Calculated Fermi velocity and mean nearest-neighbour distance for 13 crystals that contain copper. Method: PBEsol. Code: GPAW.

| crystal | structure | mean Fermi velocity (×10⁵ m/s) | mean nearest-neighbour distance (Å) |
|---|---|---|---|
| GaCu2Ag | F-43m | 12.109 | 2.607 |
| CuAgPtSn | F-43m | 10.078 | 2.749 |
| CuAu3 | Cu3Au type | 8.964 | 2.826 |
| CuSbTe2 | R-3m | 8.777 | 2.837 |
| CuSn3 | Cu3Au type | 8.490 | 3.172 |
| Cu3Pt | P4/mmm | 8.040 | 2.502 |
| CuPbS2 | P4/mmm | 5.299 | 2.644 |
| AlCuPtRh | F-43m | 3.998 | 2.616 |
| CuRu | P4/mmm | 3.729 | 2.532 |
| FeCo2Cu | P4/mmm | 3.412 | 2.481 |
| CoCuAuSn | P3m1 | 3.410 | 2.497 |
| CoCu | P4/nmm | 3.319 | 2.442 |
| GaCuSeS | P3m1 | 2.445 | 2.308 |

Largest value of mean nearest-neighbour distance is for CuSn3 (3.172 Å). Smallest is for GaCuSeS (2.308 Å). Mean nearest-neighbour distance and Fermi velocity tend to rise together here. There are exceptions. Not all pairs follow. For CuSn3, mean nearest-neighbour distance is 3.172 Å and Fermi velocity is 8.490 ×10⁵ m/s. For GaCu2Ag, mean nearest-neighbour distance is 2.607 Å and Fermi velocity is 12.109 ×10⁵ m/s. So the larger mean nearest-neighbour distance comes with the lower Fermi velocity here. GaCu2Ag and AlCuPtRh barely differ in mean nearest-neighbour distance (2.607 Å, 2.616 Å). In Fermi velocity they are well apart (12.109 ×10⁵ m/s, 3.998 ×10⁵ m/s). Whether each of these crystals can be made is open. These calculations don't answer it, and some crystals exist only on paper.